# Elastic constant C33, elastic constant C44, elastic constant C11 and maximum zone-centre phonon frequency without LO shift, computed for crystals that contain selenium

Unnamed-code calculations with PBE+D3(BJ) supplied the elastic constant C33, elastic constant C44, elastic constant C11 and maximum zone-centre phonon frequency without LO shift of the 15 crystals that contain selenium tabulated below.

<table>
<tr><th>crystal</th><th>structure</th><th>C33 (GPa)</th><th>C44 (GPa)</th><th>C11 (GPa)</th><th>max. phonon at Γ, no LO shift (cm⁻¹)</th></tr>
<tr><td>GaInSe3</td><td>R3m</td><td>46.4</td><td>9.7</td><td>88</td><td>284.8</td></tr>
<tr><td>Ni2TeSe</td><td>P4mm</td><td>78.8</td><td>28.9</td><td>106</td><td>256.9</td></tr>
<tr><td>NbWSeS3</td><td>P3m1</td><td>71.1</td><td>13.8</td><td>202</td><td>410.1</td></tr>
<tr><td>Nb2Te3Se</td><td>P3m1</td><td>73.9</td><td>5.1</td><td>96</td><td>269.9</td></tr>
<tr><td>ScNbSe4</td><td>P-6m2</td><td>48.6</td><td>4.8</td><td>68</td><td>279.8</td></tr>
<tr><td>Ti3SeS5</td><td>P3m1</td><td>56.7</td><td>20.8</td><td>140</td><td>395.4</td></tr>
<tr><td>TiSe2</td><td>CdI2 type</td><td>62.0</td><td>22.7</td><td>118</td><td>310.7</td></tr>
<tr><td>TaNbW2Se4S4</td><td>P-6m2</td><td>70.8</td><td>15.3</td><td>197</td><td>400.9</td></tr>
<tr><td>Nb2SeS3</td><td>P3m1</td><td>60.9</td><td>3.6</td><td>170</td><td>387.1</td></tr>
<tr><td>NbSe2</td><td>CdI2 type</td><td>64.9</td><td>25.1</td><td>150</td><td>310.2</td></tr>
<tr><td>ReSeS</td><td>P6_3mc</td><td>65.6</td><td>19.9</td><td>144</td><td>359.2</td></tr>
<tr><td>Sc2TeSe</td><td>P3m1</td><td>79.8</td><td>27.2</td><td>98</td><td>275.3</td></tr>
<tr><td>Bi2TeSe</td><td>P3m1</td><td>50.5</td><td>34.2</td><td>82</td><td>155.7</td></tr>
<tr><td>GaInSe2</td><td>P6_3mc</td><td>37.5</td><td>8.8</td><td>74</td><td>264.3</td></tr>
<tr><td>Re2SeS3</td><td>P3m1</td><td>73.4</td><td>23.1</td><td>108</td><td>367.4</td></tr>
</table>

A higher elastic constant C11 goes, on the whole, with a higher maximum zone-centre phonon frequency without LO shift. Against the trend, Ni2TeSe combines a higher elastic constant C11 than ScNbSe4 (106 GPa versus 68 GPa) with a lower maximum zone-centre phonon frequency without LO shift (256.9 cm⁻¹ versus 279.8 cm⁻¹). Likewise, NbSe2 has a higher elastic constant C11 than Re2SeS3 (150 GPa compared with 108 GPa), while its maximum zone-centre phonon frequency without LO shift is lower, at 310.2 cm⁻¹ against 367.4 cm⁻¹. The 6 crystals that contain sulfur have a mean maximum zone-centre phonon frequency without LO shift of 386.7 cm⁻¹. The others average 267.5 cm⁻¹. Of the crystals listed, NbWSeS3 has the highest maximum zone-centre phonon frequency without LO shift, 410.1 cm⁻¹, and Bi2TeSe the lowest, 155.7 cm⁻¹.